We consider 11 crystals that contain barium. Their volume per atom, band gap and formation energy were calculated with the unnamed plane-wave code at the PBEsol level and are listed below.

```
crystal              volume per atom (Å³)  band gap (eV)  formation energy (eV/atom)
Ba2SrS3 (Immm)                       30.0           2.08                      −2.163
Ba8P4H2O (I4/mmm)                    28.5           0.56                      −1.130
BaBiIO2 (Cmcm)                       24.5           2.89                      −1.949
BaFe2Se3 (Pnma)                      22.7           0.00                      −0.795
BaGa4 (I4/mmm)                       21.7           0.00                      −0.487
Ba2In2O5 (Ima2)                      16.8           0.99                      −2.133
BaSrZrHfO6 (P4/nmm)                  14.2           3.36                      −3.375
BaZr2SnO6 (I-42m)                    14.1           2.64                      −2.905
Ba2TaAsO6 (Fm-3m)                    14.0           2.23                      −2.566
Ba3HfTi2O9 (Cmmm)                    13.1           2.14                      −3.282
BaHfFe2O6 (P4/mmm)                   10.5           0.00                      −2.027
```

The band gap and the formation energy tend to move in opposite directions: where the band gap is larger, the formation energy is usually lower. BaBiIO2 and Ba2SrS3 form an exception: with band gap values of 2.89 eV and 2.08 eV, the formation energy of BaBiIO2 (−1.949 eV/atom) is higher than that of Ba2SrS3 (−2.163 eV/atom). Of the crystals in the table, 8 contain oxygen. Their mean band gap is 1.85 eV, and that of the others 0.69 eV.